Scope: 8 bismuth-doped crystals. Quantities: substitution energy and gap between filled and empty levels. Method: r2SCAN, run in the unnamed plane-wave code.

| crystal | crystal structure | defect | substitution energy (eV) | gap between filled and empty levels (eV) |
|---|---|---|---|---|
| Mg2GeO4 | spinel | Bi-doped, cell of 56 atoms | 3.522 | 0.56 |
| LaAlO3 | R-3c | Bi-doped, cell of 40 atoms | 9.334 | 3.31 |
| Ge2Sn4Te3Se3 | Pm | Bi-doped, cell of 24 atoms | 0.900 | 0.00 |
| TaNO | C2/m | Bi-doped, cell of 48 atoms | 7.677 | 1.65 |
| Al2CuAgTe4 | I-4 | Bi-doped, cell of 32 atoms | 1.785 | 0.00 |
| ZnAg2I4 | Pmn2_1 | Bi-doped, cell of 28 atoms | 1.919 | 1.00 |
| Ba3In2SeO5 | P4/mmm | Bi-doped, cell of 44 atoms | 3.307 | 0.00 |
| Zn7TeSe2S4 | R3m | Bi-doped, cell of 42 atoms | 3.177 | 0.00 |

Averaged over the 3 crystals that contain tellurium, the gap between filled and empty levels is 0.00 eV. Over the remaining crystals it is 1.30 eV. The substitution energy and the gap between filled and empty levels tend to rise together. Where the substitution energy is higher, the gap between filled and empty levels is mostly larger. The tendency does not hold for Bi-doped Ba3In2SeO5 and Bi-doped ZnAg2I4. Although Bi-doped Ba3In2SeO5 has the higher substitution energy, 3.307 eV against 1.919 eV, its gap between filled and empty levels of 0.00 eV is smaller than the 1.00 eV of Bi-doped ZnAg2I4. The defects are neutral. Their energies are for atoms exchanged with the pure elements.